### Table of work function and density of states near the Fermi level for films that contain silicon

The table lists the work function and density of states near the Fermi level of 16 films that contain silicon, calculated with LDA in VASP. Structures come from an earlier relaxation with PBEsol.

| crystal | crystal structure | film | work function (eV) | DOS within 0.2 eV of the Fermi level (states/eV per atom) |
|---|---|---|---|---|
| Ti3AlSi2(100) | – | 10 Å, Al at the surface | 3.58 | 0.71 |
| CaSi(001) | Cmcm | 7.7 Å | 3.67 | 0.51 |
| ZrTiSi2(100) | Pmn2_1 | 7.4 Å | 3.98 | 0.61 |
| TiSi2(100) | Fddd | 6.0 Å | 4.21 | 0.73 |
| TiSi(001) | Pnma | 19.9 Å | 4.29 | 0.60 |
| CaCo2Si2(100) | – | 10 Å, Co at the surface | 4.34 | 0.66 |
| ThPd2Si2(100) | – | 10 Å, Pd at the surface | 4.37 | 0.70 |
| NbWSi4(100) | C2/m | 4.0 Å | 4.53 | 0.89 |
| Co2PdRuSi4(001) | – | 9 Å, Pd at the surface | 4.85 | 0.64 |
| TiNiSi2(100) | Pmmn | 3.8 Å | 4.88 | 0.76 |
| PtIrSiGe(010) | P2_1/m | 5.4 Å | 4.99 | 0.48 |
| WMoSi4(110) | Imma | 7.8 Å | 5.03 | 0.45 |
| NiSi(100) | Pnma | 10.2 Å | 5.05 | 0.43 |
| WSiGe(001) | – | 12 Å, Ge at the surface | 5.10 | 0.43 |
| Co2NiSi6(10-10) | P-3m1 | 13.1 Å | 5.10 | 0.37 |
| Ni3PtSi4(001) | – | 9 Å, Pt at the surface | 5.11 | 0.32 |

Of all entries, Ni3PtSi4(001) has the largest work function (5.11 eV) and Ti3AlSi2(100) the smallest work function (3.58 eV). A higher density of states near the Fermi level tends to go with a smaller work function. Not all crystals follow this. TiNiSi2(100) has a higher density of states near the Fermi level than CaSi(001) (0.76 states/eV per atom against 0.51 states/eV per atom) but a larger work function (4.88 eV against 3.67 eV). Likewise, NbWSi4(100) has a higher density of states near the Fermi level than ZrTiSi2(100) (0.89 states/eV per atom against 0.61 states/eV per atom), yet its work function is larger, at 4.53 eV against 3.98 eV. Crystals that contain nickel (4 in the table) average 5.04 eV in work function, the rest 4.41 eV. With 0.71 states/eV per atom and 0.70 states/eV per atom, Ti3AlSi2(100) and ThPd2Si2(100) are close in density of states near the Fermi level, while their work function is clearly apart (3.58 eV and 4.37 eV).